Listed here are 8 films that contain potassium with their electron affinity, surface energy, ionisation energy and band gap, all calculated with r2SCAN using VASP 6.6.1.

```
crystal,crystal structure,film,electron affinity (eV),surface energy (J/m²),ionisation energy (eV),band gap (eV)
K2PtBr6(111),Fm-3m,18.3 Å,5.054,0.084,6.5,1.46
KAgSb2S4(100),C2,13.6 Å,3.279,0.125,5.0,1.74
K2S(111),antifluorite,17.0 Å,0.761,0.204,3.3,2.57
KNO3(11-20),R3m,11.0 Å,2.905,0.217,6.4,3.51
KClO3(010),P2_1/m,11.2 Å,1.280,0.235,7.0,5.74
K2TiF6(10-10),P-3m1,19.8 Å,2.393,0.248,7.8,5.44
KCl(110),rock salt,13.3 Å,0.922,0.301,6.1,5.15
KSbO3(10-11),R-3,4.5 Å,2.795,0.654,5.9,3.13
```

Crystals with a higher surface energy tend to have a larger band gap as well. KSbO3(10-11) is an exception: its surface energy is higher than that of KClO3(010) (0.654 J/m² against 0.235 J/m²), yet its band gap is smaller (3.13 eV against 5.74 eV). The 3 crystals that contain oxygen have a mean surface energy of 0.369 J/m², against 0.192 J/m² for the rest.